**Results for point defects in crystals that contain indium: distance to the site's neighbours and change in volume per atom**

Listed here are distance to the site's neighbours and change in volume per atom for 10 point defects in crystals that contain indium. The values were obtained from calculations with GFN1-xTB in tblite.

| crystal | crystal structure | defect | mean distance to neighbours (Å) | change in volume (%) |
|---|---|---|---|---|
| In4SbAsP2 | P-42m | Sn-doped, cell of 32 atoms | 2.7633 | 0.512 |
| In6AsP5 | Cm | Se-doped, cell of 24 atoms | 2.6900 | 1.823 |
| In4SbP3 | P-43m | As-doped, cell of 32 atoms | 2.6447 | 0.353 |
| InP | wurtzite | As-doped, cell of 36 atoms | 2.6335 | 0.198 |
| In5As4P | R3m | S-doped, cell of 30 atoms | 2.6081 | 0.244 |
| GaInP2 | R3m | S-doped, cell of 28 atoms | 2.5437 | 1.104 |
| Al2In3As4P | R3m | Se-doped, cell of 30 atoms | 2.4859 | 0.959 |
| AlIn5AsP5 | P3m1 | Ga-doped, cell of 48 atoms | 2.4835 | 0.153 |
| Al2GaIn2P5 | R3m | Ge-doped, cell of 40 atoms | 2.3959 | -0.647 |
| Al5InAs4P2 | Pmm2 | O-doped, cell of 24 atoms | 2.0608 | -3.468 |

In general, the distance to the site's neighbours is larger where the change in volume per atom is larger. An exception is seen for S-doped GaInP2 and As-doped In4SbP3: S-doped GaInP2 has the larger change in volume per atom of the two (1.104 % against 0.353 %), yet its distance to the site's neighbours is smaller (2.5437 Å against 2.6447 Å).